**A comparison of minimum direct gap, density and formation energy in crystals that contain oxygen**

The table below lists the minimum direct gap, density and formation energy of 11 crystals that contain oxygen. All values were calculated with HSE06 in the unnamed plane-wave code.

| crystal | minimum direct gap (eV) | density (g/cm³) | formation energy (eV/atom) |
|---|---|---|---|
| Ba2GaIn3O8 (P3) | 3.2 | 5.2 | -1.8951 |
| Cd5S4O (I-4m2) | 1.7 | 5.0 | -0.7987 |
| Ba2TaInO6 (Fm-3m) | 6.0 | 7.8 | -2.7725 |
| LaBiO4 (C2/c) | 2.7 | 7.7 | -1.9722 |
| In2O3 (R-3c) | 2.8 | 7.3 | -1.6061 |
| GePb3O4 (I4mm) | 2.7 | 7.9 | -1.0390 |
| Ba2TaBiO6 (R-3) | 3.6 | 8.0 | -2.5750 |
| Ba2TaBiO6 (C2/m) | 3.6 | 8.1 | -2.5755 |
| Ta2O5 (C2/c) | 4.9 | 8.7 | -2.9291 |
| Bi2SeO6 (Ccce) | 3.6 | 7.9 | -0.9479 |
| SiO2 (rutile) | 7.8 | 4.3 | -2.7563 |

On the whole, the minimum direct gap tends to be smaller where the formation energy is higher. An exception is Bi2SeO6: its formation energy is higher than that of LaBiO4 (-0.9479 eV/atom against -1.9722 eV/atom), yet its minimum direct gap is larger (3.6 eV against 2.7 eV). For the crystals that contain tantalum, 4 in total, the mean formation energy is -2.7130 eV/atom. For the rest it is -1.5736 eV/atom.